Calculated density and mean nearest-neighbour distance of crystals of space group R-3m that contain palladium

The table below lists the density and mean nearest-neighbour distance of 14 crystals of space group R-3m that contain palladium, which I calculated with EAM in LAMMPS. The mean atomic mass in the table is not a result of the calculations but follows directly from the chemical formula.

```
crystal,density (g/cm³),mean atomic mass (u),mean nearest-neighbour distance (Å)
TaPd,14.2,143.7,2.843
Pd4Pt,14.0,124.2,2.744
CoPd6Pt,12.6,111.6,2.644
AgPd,11.3,107.1,2.801
FePd4,11.3,96.3,2.673
FePd3,11.1,93.8,2.661
Co4PdPt,11.3,89.5,2.376
Co4AgPd3,10.2,82.9,2.658
Co3NiPd4,10.4,82.6,2.640
FePd,10.1,81.1,2.648
Fe4Pd3,9.8,77.5,2.590
Co3Pd,9.6,70.8,2.524
Ni4Pd,9.6,68.2,2.502
Co2Ni4Pd,9.3,65.6,2.498
```

The smallest mean nearest-neighbour distance in this set is that of Co4PdPt (2.376 Å), and the largest is that of TaPd (2.843 Å). Crystals with a larger mean nearest-neighbour distance tend to have a higher mean atomic mass as well, although the trend is not without exceptions. This does not hold for Fe4Pd3 and Co4PdPt. Although the mean nearest-neighbour distance of Fe4Pd3 is larger (2.590 Å compared with 2.376 Å), its mean atomic mass of 77.5 u is lower than the 89.5 u of Co4PdPt.